### Results for sheets that contain selenium: electron affinity and energy above the bulk

This page gives calculated electron affinity and energy above the bulk for 9 sheets that contain selenium. The calculations were done in GPAW at the PBE+D3(BJ) level.

| crystal | form | electron affinity (eV) | energy above the bulk (J/m²) |
|---|---|---|---|
| ZrSn2Se6 | 2 layers | 5.574 | 0.389 |
| Sn3Se4S2 | 2 layers | 5.232 | 0.353 |
| Hf2SeS3 | 2 layers | 5.190 | 0.412 |
| Re3Se4Cl | 2 layers | 5.190 | 0.451 |
| Bi2TeSe2 | single layer | 4.704 | 0.422 |
| Bi4Te5Se | single layer | 4.428 | 0.438 |
| Ga3Se2S | 2 layers | 3.957 | 0.325 |
| ZnSe | 4 layers | 3.867 | 0.409 |
| Ga3Te2Se | 2 layers | 3.731 | 0.341 |

Sorting by energy above the bulk does not bring the electron affinity into any recognisable order.